## Calculated density and mean nearest-neighbour distance for crystals that contain cadmium

Let's look at 13 crystals that contain cadmium. We use UPET 0.3.1 with PET-MAD-S 1.6 to calculate their density and mean nearest-neighbour distance, and the table sums them up. We work out the mean atomic mass from the formula, so it isn't a result of the calculations.

```
crystal,structure,mean atomic mass (u),density (g/cm³),mean nearest-neighbour distance (Å)
La2TlCdAg4,P4/mmm,128.3,9.051,3.10
CdHgS2,C2,94.3,6.867,2.44
La2CdTe4,I-42d,128.7,6.564,3.04
ZnCdO2,Cm,52.4,6.316,2.02
CdSb4,P2_1/c,119.9,6.091,2.86
ScInCdO4,R3m,48.0,5.824,2.11
Cd2GeSnAs4,I-4,89.5,5.546,2.52
Zn2CdSe3,P3m1,80.0,5.378,2.48
Zn5Cd2Se7,R3m,78.9,5.369,2.48
ZnCd2C3N6,C2/m,34.2,4.645,1.50
InCdS2Cl,P2/m,65.4,4.522,2.57
CdP2,I4_122,58.1,4.271,2.35
Li6CdCl8,Fm-3m,29.2,2.612,2.59
```

When the mean atomic mass goes up, the density mostly goes up with it. Zn2CdSe3 breaks this: its mean atomic mass is 80.0 u against 52.4 u for ZnCdO2, so it has the higher mean atomic mass, yet its density of 5.378 g/cm³ is lower than the 6.316 g/cm³ of ZnCdO2.

Zn2CdSe3 loses on density to ZnCdO2 despite its heavier atoms, because they are spread out more (24.70 Å³ per atom against 13.79 Å³). Density is mean atomic mass divided by volume per atom, and here the volume wins. If we scan the density column, La2TlCdAg4 comes out on top and Li6CdCl8 ends up at the bottom.